For 11 crystals of space group R3m, we calculated the densities with GFN1-xTB, using tblite. The results are collected in the table below. The column for the mean atomic mass is derived from the formula rather than from the calculations.

\begin{tabular}{lrr}
\hline
crystal & mean atomic mass (u) & density (g/cm³) \\
\hline
In3BP4 & 59.9 & 4.30 \\
Al7GaP8 & 31.6 & 2.44 \\
SiGe & 50.4 & 3.61 \\
Si9GeSn6 & 64.9 & 4.13 \\
TiN & 30.9 & 5.40 \\
In4BiAsP2 & 100.6 & 5.53 \\
In7SbAs5P & 95.1 & 5.50 \\
SiGe4Sn5 & 91.2 & 5.32 \\
Si12SnPbC2 & 42.9 & 3.53 \\
Al2Ga2As3P & 56.1 & 4.13 \\
In5AsP3N & 75.6 & 5.05 \\
\hline
\end{tabular}

As a rule, though not without exceptions, the crystals with the higher mean atomic masses also show the higher densities. Compared with TiN, Si9GeSn6 has a higher mean atomic mass (64.9 u versus 30.9 u) but a density that is lower (4.13 g/cm³ versus 5.40 g/cm³), contrary to the general tendency. The lower density of Si9GeSn6 compared with TiN, despite its heavier atoms, follows from the volume per atom. Each atom in Si9GeSn6 occupies 26.051 Å³, while in TiN it occupies only 9.508 Å³, and since density is mean atomic mass over volume per atom, this outweighs the difference in mass.